Computed minimum direct gap and effective electron mass for a set of crystals that contain gallium

Here the calculated minimum direct gap and effective electron mass are shown for 9 crystals that contain gallium. The values come from PBE+D4 calculations carried out in CP2K 2026.2. The calculations start from structures that were relaxed earlier with PBE.

```
crystal           minimum direct gap (eV)  electron mass (mₑ)
Al3GaIn2N6 (Cm)                      1.57               0.195
Al2Ga5InP8 (Cm)                      1.17               0.144
AlGa2InO6 (Cm)                       1.71               0.230
Ga2InAsP2 (Imm2)                     0.44               0.042
CsRbGa2S4 (C2)                       2.84               0.322
Ga3AlN4 (R-3m)                       1.38               0.257
Al2Ga5InN8 (Cm)                      1.62               0.176
AlGa2InO6 (R3)                       2.55               0.230
Al2GaInO6 (Cm)                       2.58               0.293
```

Across most of the table, the crystals with a larger effective electron mass are also the ones with a larger minimum direct gap. Al2Ga5InN8 and Ga3AlN4 are one counterexample. The effective electron mass of Ga3AlN4 (0.257 mₑ) is larger than that of Al2Ga5InN8 (0.176 mₑ), but the minimum direct gap of Ga3AlN4 (1.38 eV) is smaller than that of Al2Ga5InN8 (1.62 eV).

The 3 crystals that contain oxygen have a mean minimum direct gap of 2.28 eV, against 1.50 eV for the rest. Looking at the minimum direct gap column, CsRbGa2S4 comes out on top with 2.84 eV and Ga2InAsP2 at the bottom with 0.44 eV.